The following table contains the longitudinal speed of sound, Poisson's ratio, shear modulus and linear thermal expansion coefficient at 300 K of 9 crystals that contain yttrium. All values are calculated, using PET-OMAD-S in UPET 0.3.1.

| crystal | longitudinal speed of sound (km/s) | Poisson's ratio | shear modulus (GPa) | linear thermal expansion at 300 K (×10⁻⁶/K) |
|---|---|---|---|---|
| YZnPb (half-Heusler) | 2.95 | 0.396 | 12.2 | 31.4 |
| Y3ScS4 (Pm-3m) | 5.84 | 0.311 | 43.5 | 10.5 |
| Y2AsPO8 (I-4m2) | 6.86 | 0.310 | 58.7 | 4.7 |
| Lu3YNi4Sb4 (P-43m) | 4.40 | 0.278 | 54.9 | 12.0 |
| Cs2NaYF6 (Fm-3m) | 3.70 | 0.273 | 19.1 | 31.6 |
| Y4Bi3As (Pm-3m) | 3.82 | 0.260 | 36.2 | 12.9 |
| Y2AsP (P4/mmm) | 5.30 | 0.238 | 49.5 | 9.2 |
| YTi3N4 (Pm-3m) | 9.07 | 0.225 | 165.9 | 8.1 |
| LuY2B6 (R-3m) | 7.32 | 0.162 | 145.2 | 11.1 |

The linear thermal expansion coefficient at 300 K ranges from 4.7 ×10⁻⁶/K for Y2AsPO8 to 31.6 ×10⁻⁶/K for Cs2NaYF6. There is a general tendency for the longitudinal speed of sound to be lower in crystals whose linear thermal expansion coefficient at 300 K is larger.

LuY2B6 and Y2AsP run against this tendency. LuY2B6 has the larger linear thermal expansion coefficient at 300 K of the two (11.1 ×10⁻⁶/K against 9.2 ×10⁻⁶/K), yet its longitudinal speed of sound is higher (7.32 km/s against 5.30 km/s). For the 3 entries that contain arsenic, the linear thermal expansion coefficient at 300 K averages 8.9 ×10⁻⁶/K. The remaining entries average 17.4 ×10⁻⁶/K.